PySCF 2.15.1 was used with PBE to calculate the band gaps of 7 crystals that contain aluminium. The table gives the results. The geometries were not relaxed in these runs. They had been relaxed with PBEsol before. Mean atomic mass depends only on the formula. It is not a result of the calculations.

| crystal | band gap (eV) | mean atomic mass (u) |
|---|---|---|
| Dy3AlN (Pm-3m) | 0.000 | 106 |
| AlIn2As3 (I-4m2) | 0.356 | 80 |
| AlIn3P4 (P-4m2) | 1.135 | 62 |
| LuAlN2 (P4/mmm) | 0.515 | 57 |
| Ba2NbAlO6 (P4/mmm) | 0.327 | 49 |
| Al3As2P (Imm2) | 1.548 | 44 |
| Y3Al2InN6 (P3m1) | 1.395 | 43 |

The mean atomic mass tends to fall as the band gap rises. It is mostly lower where the band gap is larger. AlIn3P4 and Ba2NbAlO6 break the tendency. With 1.135 eV, the band gap of AlIn3P4 is larger than the 0.327 eV of Ba2NbAlO6. Its mean atomic mass, 62 u, is higher than the 49 u of Ba2NbAlO6. In band gap, Al3As2P leads the table with 1.548 eV. Dy3AlN comes last with 0.000 eV.